# Calculated gap between filled and empty levels, distance to the site's neighbours and change in volume per atom of point defects in crystals that contain oxygen

The table below gives the gap between filled and empty levels, distance to the site's neighbours and change in volume per atom of 10 point defects in crystals that contain oxygen, calculated with r2SCAN in VASP 6.6.1.

```
crystal	crystal structure	defect	gap between filled and empty levels (eV)	mean distance to neighbours (Å)	change in volume (%)
SrTiO3	cubic perovskite	Ta-doped, cell of 40 atoms	0.000	1.9697	1.391
ScAlGa2O6	R3	Hf-doped, cell of 40 atoms	0.000	2.0875	1.714
Cr2CdO4	spinel	Al-doped, cell of 28 atoms	0.000	1.8370	-2.657
ScBiO3	R3c	La-doped, cell of 30 atoms	3.127	2.3859	4.517
Mg4Zn3O7	R3m	4.76% N	0.255	2.1266	0.403
GeSnO4	P-42_1m	Bi-doped, cell of 24 atoms	0.000	2.1667	3.412
GeO2	P4_2/mnm	Ga-doped, cell of 24 atoms	0.000	1.9507	1.326
SiGe2SnO8	Imm2	Sb-doped, cell of 36 atoms	0.000	2.0383	3.543
MgO	rock salt	Sn-doped, cell of 32 atoms	2.813	2.3129	6.105
Sr3V2O8	R-3m	Ta-doped, cell of 26 atoms	4.082	1.8416	3.041
```

Crystals with a larger distance to the site's neighbours tend, on the whole, to have a larger change in volume per atom as well. For Mg4Zn3O7 with 4.76% N and Ta-doped Sr3V2O8 the tendency is reversed. The distance to the site's neighbours is 2.1266 Å for Mg4Zn3O7 with 4.76% N and 1.8416 Å for Ta-doped Sr3V2O8, while the change in volume per atom is 0.403 % and 3.041 %, so that the change in volume per atom of Mg4Zn3O7 with 4.76% N is smaller despite its larger distance to the site's neighbours.